Crystals of four elements compared by band gap, mean nearest-neighbour distance and elastic constant C12

Calculations with revPBE+D3(BJ), run in CP2K 2026.2, provide the band gap, mean nearest-neighbour distance and elastic constant C12 of the 8 crystals of four elements in the table below.

```
crystal            band gap (eV)  mean nearest-neighbour distance (Å)  C12 (GPa)
Si3Ge2PbC2 (P3m1)          0.000                                2.072      61.64
Zn2Hg2SeS3 (P3m1)          0.000                                2.406      48.61
Zn2Cd3SeS4 (R3m)           0.718                                2.441      46.54
Mg2GeSnO6 (R3)             3.006                                1.969     117.86
Cd3Hg2SeS4 (R3m)           0.183                                2.549      48.46
CsLiBrCl (P4/nmm)          4.500                                2.714      20.65
Si3Ge2SnC2 (P3m1)          0.000                                2.061      66.01
Cd2HgSe2S (I-4m2)          0.235                                2.596      37.06
```

When we move to crystals whose elastic constant C12 is higher, the mean nearest-neighbour distance mostly becomes smaller. Compare Cd3Hg2SeS4 with Zn2Cd3SeS4: the elastic constant C12 is 48.46 GPa for Cd3Hg2SeS4 and 46.54 GPa for Zn2Cd3SeS4, while the mean nearest-neighbour distance is 2.549 Å and 2.441 Å. So the crystal with the higher elastic constant C12 here has the larger mean nearest-neighbour distance.